I ran 19 crystals of four elements through VASP 6.6.1 at the PBEsol level. The table gives their effective hole mass and mean nearest-neighbour distance.

\begin{tabular}{lrrr}
\hline
crystal & structure & hole mass (mₑ) & mean nearest-neighbour distance (Å) \\
\hline
CdGe2SnO7 & C2 & 2.4 & 1.8213 \\
YGa2InO6 & R32 & 1.5 & 2.0013 \\
MgZnSnO3 & P3m1 & 2.9 & 2.0387 \\
YSc2Al2N5 & I4mm & 0.4 & 2.0824 \\
Zr2HfGeO8 & R-3m & 1.0 & 2.1203 \\
Sc2AlInN4 & Imma & 0.5 & 2.1667 \\
RbK3Hg2O4 & Amm2 & 2.4 & 2.2519 \\
Al3Ga2In2P7 & I-4m2 & 0.3 & 2.3935 \\
Al3GaIn8P12 & P1 & 0.2 & 2.4379 \\
ZnPb3SeS3 & Pm & 0.6 & 2.5745 \\
La8Se7SO4 & P1 & 0.7 & 2.6241 \\
Zn2CdHgTe4 & P-42m & 0.1 & 2.6853 \\
Cs2GaInSe4 & I-42m & 0.6 & 2.7286 \\
MgCd2HgTe4 & I-4 & 0.2 & 2.7977 \\
MgZrTlIr & F-43m & 0.5 & 2.8587 \\
MgPb2TeSe2 & I4/mmm & 0.2 & 2.9043 \\
Ca2Mg4Bi3Sb & P3m1 & 0.1 & 2.9689 \\
Cs2SnPbCl6 & P4/mmm & 0.1 & 2.9991 \\
Ba4BiPSe & I4mm & 0.5 & 3.1016 \\
\hline
\end{tabular}

Ba4BiPSe has the largest mean nearest-neighbour distance, at 3.1016 Å. CdGe2SnO7 has the smallest, at 1.8213 Å. There is a rough inverse trend. A larger mean nearest-neighbour distance mostly comes with a smaller effective hole mass. Compare Ba4BiPSe with Zn2CdHgTe4. Ba4BiPSe has a larger mean nearest-neighbour distance (3.1016 Å against 2.6853 Å). Its effective hole mass, though, is larger: 0.5 mₑ against 0.1 mₑ. Likewise for La8Se7SO4 and YSc2Al2N5. For La8Se7SO4 the mean nearest-neighbour distance is 2.6241 Å, for YSc2Al2N5 it is 2.0824 Å. So La8Se7SO4 has the larger mean nearest-neighbour distance. But the effective hole mass of La8Se7SO4 (0.7 mₑ) is larger than that of YSc2Al2N5 (0.4 mₑ). The mean nearest-neighbour distance is almost equal for YGa2InO6 (2.0013 Å) and MgZnSnO3 (2.0387 Å). The effective hole mass is not. It is 1.5 mₑ for YGa2InO6 and 2.9 mₑ for MgZnSnO3. One caveat: some of these crystals exist only on paper. Whether all of them can be made is not shown by these calculations.